Using MACE and MACE-MPA-0+D3(BJ), we calculated the outward shift of the neighbours and defect formation energy for 13 point defects in crystals that contain magnesium, and the table shows the results.

\begin{tabular}{lrrrr}
\hline
crystal & crystal structure & defect & mean outward shift of neighbours (Å) & defect formation energy (eV) \\
\hline
MgZnHgTe3 & P3m1 & Te-on-Zn antisite, cell of 24 atoms & 0.22 & 2.07 \\
Mg4SiSnO8 & F-43m & Sn-on-Mg antisite, cell of 28 atoms & 0.16 & 4.73 \\
MgZnO2 & P3m1 & Zn vacancy (site 1 of 2), cell of 31 atoms & 0.14 & 4.70 \\
Mg3Cd3SeS5 & P3m1 & Se-on-S antisite (site 2 of 5), cell of 36 atoms & 0.10 & 0.36 \\
MgIn2S4 & spinel & In-on-Mg antisite, cell of 28 atoms & 0.04 & 1.78 \\
MgZnSi2O6 & R3 & Zn-on-Mg antisite, cell of 40 atoms & 0.02 & 3.23 \\
MgGeN2 & R-3m & N vacancy, cell of 27 atoms & -0.01 & 3.45 \\
MgZn2Cd3S6 & P3m1 & Zn vacancy (site 2 of 2), cell of 35 atoms & -0.03 & 3.60 \\
Mg2TiGeO6 & R3 & Ge-on-Ti antisite, cell of 40 atoms & -0.04 & 3.70 \\
MgCu2SnTe4 & I-4 & Cu vacancy (site 2 of 2), cell of 31 atoms & -0.17 & 0.28 \\
MgZn3O4 & Amm2 & O vacancy (next to 2 Mg and 2 Zn), cell of 31 atoms & -0.17 & 5.38 \\
Mg2SiGeO6 & R3 & Si-on-Mg antisite (site 2 of 2), cell of 40 atoms & -0.19 & 4.34 \\
MgAlInO4 & Imma & Al-on-In antisite, cell of 28 atoms & -0.19 & -3.89 \\
\hline
\end{tabular}

There is no clear trend linking outward shift of the neighbours and defect formation energy among these crystals.

The defect energies are for neutral defects, with atoms exchanged with the pure elements.